The table lists band gap, birefringence and refractive index for 6 crystals that contain hydrogen. All values were calculated with LDA in Quantum ESPRESSO. The crystal structures had been relaxed beforehand with PBE+D3(BJ).

| crystal | structure | band gap (eV) | birefringence, extraordinary less ordinary index | long-wavelength refractive index |
|---|---|---|---|---|
| LiHO | P4/nmm | 4.14 | −0.05 | 1.6 |
| SrHBr | P4/nmm | 3.45 | 0.01 | 2.0 |
| CdH2O2 | P-3m1 | 1.46 | −0.23 | 1.9 |
| CaH2O2 | P-3m1 | 4.05 | −0.07 | 1.7 |
| SrHCl | P4/nmm | 3.70 | 0.00 | 1.9 |
| SrHI | P4/nmm | 2.83 | 0.03 | 2.2 |

The band gap and the refractive index tend to move in opposite directions in this table. The tendency fails for SrHBr and CdH2O2. The band gap is 3.45 eV for SrHBr and 1.46 eV for CdH2O2. The refractive index is 2.0 for SrHBr and 1.9 for CdH2O2, so that of SrHBr is higher. In the series SrHCl 3.70 eV, SrHBr 3.45 eV, SrHI 2.83 eV, one element moves down a group. The band gap drops with every step.